Calculated elastic constant C33, elastic constant C13 and density for crystals of space group P-3m1 that contain tin

Using PET-OMAD-S in UPET, we computed the elastic constant C33, elastic constant C13 and density of 15 crystals of space group P-3m1 that contain tin. The table summarizes these results.

| crystal | C33 (GPa) | C13 (GPa) | density (g/cm³) |
|---|---|---|---|
| GeSn2Te2Se | 65.6 | 40.53 | 6.46 |
| Mg2SnS3 | 126.2 | 46.35 | 3.73 |
| SiSn | 119.6 | 39.20 | 4.61 |
| SnPb2SeS2 | 70.0 | 44.92 | 7.24 |
| CuAu2Sn3 | 153.2 | 62.65 | 10.72 |
| CaSn2Sb2 | 58.4 | 26.19 | 5.66 |
| ZnSn2S3 | 122.9 | 53.93 | 5.33 |
| CuPtSn2 | 188.2 | 72.19 | 10.70 |
| GeSn2S3 | 87.9 | 54.00 | 5.11 |
| CuAuSn2 | 151.5 | 62.51 | 10.19 |
| Cd2SnS3 | 95.3 | 54.17 | 5.81 |
| Si2Sn | 125.0 | 37.13 | 4.02 |
| Sn6SeS5 | 74.1 | 52.08 | 5.48 |
| CuAu5Sn6 | 153.0 | 62.51 | 11.20 |
| Ba2SnS3 | 67.7 | 39.93 | 4.63 |

The density reaches its maximum of 11.20 g/cm³ for CuAu5Sn6. Its minimum, 3.73 g/cm³, belongs to Mg2SnS3. In most cases, the crystals with a higher elastic constant C13 also have a higher density. The trend does not hold for Mg2SnS3 and CaSn2Sb2. Mg2SnS3 has an elastic constant C13 of 46.35 GPa, which is higher than the 26.19 GPa of CaSn2Sb2. Its density of 3.73 g/cm³ is still lower than the 5.66 g/cm³ of CaSn2Sb2. GeSn2S3 and GeSn2Te2Se form one more exception. The higher elastic constant C13 belongs to GeSn2S3 (54.00 GPa, compared with 40.53 GPa for GeSn2Te2Se). The density of GeSn2S3, at 5.11 g/cm³, is lower than the 6.46 g/cm³ found for GeSn2Te2Se. The 4 crystals that contain copper have a mean density of 10.70 g/cm³. The remaining crystals average 5.28 g/cm³.